We computed the mean nearest-neighbour distance and minimum direct gap of 13 films that contain sulfur with PBEsol in the unnamed plane-wave code. The values are listed below.

\begin{tabular}{lrrrr}
\hline
crystal & crystal structure & film & mean nearest-neighbour distance (Å) & minimum direct gap (eV) \\
\hline
Mg6Se5S(010) & C2/m & 5.7 Å & 2.62 & 0.2 \\
Pb4TeSe2S(110) & P4mm & 9.2 Å & 2.87 & 0.5 \\
Hg2SeS(11-20) & P3m1 & 8.5 Å & 2.51 & 0.8 \\
Bi2Sb2Te5S(010) & Cm & 4.3 Å & 2.71 & 1.3 \\
BeAg2SnS4(100) & I-4 & 14.1 Å & 2.22 & 1.3 \\
ZnCd2Hg2S5(010) & Cm & 8.1 Å & 2.40 & 1.3 \\
KAgSb2S4(100) & C2 & 10.2 Å & 2.52 & 1.4 \\
GaAg2BS4(100) & I-4 & 8.2 Å & 2.09 & 1.6 \\
MgZnCd2S4(11-20) & P3m1 & 6.0 Å & 2.38 & 2.4 \\
Mg2TeS(11-20) & P3m1 & 6.4 Å & 2.52 & 2.6 \\
Zn4SeS3(11-20) & P3m1 & 5.7 Å & 2.28 & 2.7 \\
Al2S3(10-10) & R-3c & 3.5 Å & 2.28 & 2.9 \\
SrSO3(010) & P2\_1/m & 10.5 Å & 1.73 & 3.9 \\
\hline
\end{tabular}

Of all entries, SrSO3(010) shows the largest minimum direct gap, at 3.9 eV, while Mg6Se5S(010) shows the smallest minimum direct gap, at 0.2 eV. In most cases, a larger minimum direct gap goes together with a smaller mean nearest-neighbour distance. The trend does not hold for Mg2TeS(11-20) and BeAg2SnS4(100). Although Mg2TeS(11-20) has the larger minimum direct gap of the two (2.6 eV against 1.3 eV), its mean nearest-neighbour distance is larger than that of BeAg2SnS4(100) (2.52 Å against 2.22 Å). If the table is split into the 4 crystals that contain selenium and the others, the mean minimum direct gap is 1.1 eV for the first group and 2.1 eV for the second.